## Crystals of two elements: bulk modulus, shortest interatomic distance and density

This table contains calculated values of the bulk modulus, shortest interatomic distance and density for 7 crystals of two elements. The calculations were made with PBE in the unnamed plane-wave code. The mean atomic mass column follows directly from the formula, not from the calculations.

```
crystal     structure  mean atomic mass (u)  bulk modulus (GPa)  shortest distance (Å)  density (g/cm³)
BeO          wurtzite                 12.51                 209                   1.66              3.0
NbP            I4_1md                 61.94                 187                   2.54              6.4
TiCo        CsCl type                 53.40                 179                   2.59              6.7
NbAs           I4_1md                 83.91                 160                   2.63              7.9
TiSi2            Cmcm                 34.68                 126                   2.40              4.0
AlSb      zinc blende                 74.37                  49                   2.70              4.1
K2S      antifluorite                 36.75                  18                   3.23              1.8
```

The largest shortest interatomic distance in the table is found for K2S (3.23 Å), the smallest for BeO (1.66 Å). The bulk modulus mostly decreases as the shortest interatomic distance increases. TiCo does not follow this tendency. Compared with TiSi2, it has the larger shortest interatomic distance (2.59 Å against 2.40 Å), but the higher bulk modulus (179 GPa against 126 GPa).